For 15 crystals that contain magnesium, the effective hole mass, mean nearest-neighbour distance and minimum direct gap were calculated with vdW-DF-cx using SIESTA, and the results are collected in the following table.

\begin{tabular}{lrrrr}
\hline
crystal & structure & hole mass (mₑ) & mean nearest-neighbour distance (Å) & minimum direct gap (eV) \\
\hline
MgS & rock salt & 0.492 & 2.62 & 3.8 \\
Mg2Zn3Te4Se & R3m & 0.304 & 2.63 & 0.8 \\
MgZn3Te4 & P3m1 & 0.255 & 2.69 & 1.3 \\
Mg2GaCuTe4 & I-42m & 0.395 & 2.66 & 0.9 \\
MgF2 & fluorite & 2.027 & 2.16 & 6.9 \\
MgHgS2 & R3m & 0.275 & 2.50 & 0.8 \\
MgZn4Se2S3 & R3m & 0.368 & 2.39 & 1.8 \\
MgCN2 & R-3m & 1.213 & 1.49 & 4.7 \\
MgBe3Te2S2 & R3m & 0.383 & 2.30 & 2.1 \\
Mg5Zn3Se7S & R3m & 0.443 & 2.52 & 1.7 \\
MgSe & rock salt & 0.359 & 2.76 & 2.6 \\
MgZn5O6 & Cm & 0.620 & 1.98 & 1.3 \\
Mg2Zn3O5 & I-4m2 & 0.973 & 1.99 & 1.5 \\
MgGeP2 & Pna2\_1 & 0.324 & 2.40 & 1.6 \\
MgSnO2 & P4mm & 1.648 & 2.08 & 1.8 \\
\hline
\end{tabular}

Among all entries, the largest effective hole mass is found for MgF2 and the smallest effective hole mass for MgZn3Te4, with values of 2.027 mₑ and 0.255 mₑ respectively. Sorting the crystals by mean nearest-neighbour distance reveals a general tendency for the effective hole mass to be smaller where the mean nearest-neighbour distance is larger.

The trend does not hold for every pair. For MgS the mean nearest-neighbour distance is 2.62 Å, larger than the 2.39 Å of MgZn4Se2S3, but the effective hole mass of MgS is 0.492 mₑ, which is larger than the 0.368 mₑ found for MgZn4Se2S3. A further exception is found in Mg2GaCuTe4 and MgHgS2. With 2.66 Å, Mg2GaCuTe4 has a larger mean nearest-neighbour distance than MgHgS2, which has 2.50 Å, but the effective hole mass of Mg2GaCuTe4, 0.395 mₑ, is larger than the 0.275 mₑ of MgHgS2.